Films that contain antimony: ionisation energy, electron affinity and minimum direct gap

Here are the calculated ionisation energy, electron affinity and minimum direct gap of 20 films that contain antimony. Method: PBE, run in SIESTA. Before the calculations, the structures were relaxed with PBEsol.

```
crystal	crystal structure	film	ionisation energy (eV)	electron affinity (eV)	minimum direct gap (eV)
Ga3SbAsP(11-20)	P3m1	6.1 Å	4.9	4.649	0.36
In2SbP(11-20)	R3m	8.8 Å	4.7	3.632	1.08
Al6SbAs5(10-10)	P31m	18.3 Å	5.0	3.647	1.47
Ca4Sb2Se(11-20)	P-6m2	5.0 Å	2.6	1.532	1.10
GaIn4Sb2P3(11-20)	R3m	8.5 Å	4.7	3.717	1.09
Ga2SbP(11-20)	P3m1	4.1 Å	5.2	3.609	1.59
AlGa2SbAs2(100)	Imm2	8.3 Å	4.6	3.859	0.85
GaInSbP(11-20)	P3m1	8.4 Å	4.7	3.695	1.14
Ga2SbAs(11-20)	R3m	8.3 Å	4.6	3.730	1.06
GaInSbAs(11-20)	P3m1	6.5 Å	4.9	4.166	1.12
GaInSbN(11-20)	R3m	3.9 Å	4.9	3.336	1.72
GaSb(110)	zinc blende	17.3 Å	4.3	3.797	0.67
Ga3SbAs2(100)	Imm2	4.1 Å	4.9	3.509	1.63
GaInSb2(11-20)	P3m1	6.7 Å	4.7	4.210	0.97
KSbO3(11-20)	R-3	5.4 Å	5.9	3.389	2.53
Al2Ga4SbAsP4(11-20)	–	8 Å, As at the surface	5.0	4.016	1.26
AlGa4SbAs4(010)	Cm	4.1 Å	5.1	3.466	1.60
GaIn2Sb3(11-20)	P3m1	4.5 Å	4.7	3.525	1.42
Ga5SbAs4(010)	Cm	8.1 Å	4.8	3.801	1.23
AlGa2SbP2(11-20)	–	8 Å, Sb at the surface	4.9	3.947	1.24
```

In most cases, the crystal with the larger minimum direct gap also has the higher ionisation energy. Ca4Sb2Se(11-20) is an exception. Its minimum direct gap is larger than that of Ga3SbAsP(11-20) (1.10 eV against 0.36 eV), but its ionisation energy is lower (2.6 eV against 4.9 eV).

A further case is GaIn2Sb3(11-20) against GaInSbAs(11-20). With 1.42 eV, GaIn2Sb3(11-20)'s minimum direct gap is larger than the 1.12 eV of GaInSbAs(11-20). Even so, GaIn2Sb3(11-20)'s ionisation energy of 4.7 eV is lower than the 4.9 eV of GaInSbAs(11-20). Ca4Sb2Se(11-20) and GaInSbAs(11-20) have nearly the same minimum direct gap (1.10 eV and 1.12 eV). Their ionisation energy differs clearly: 2.6 eV against 4.9 eV.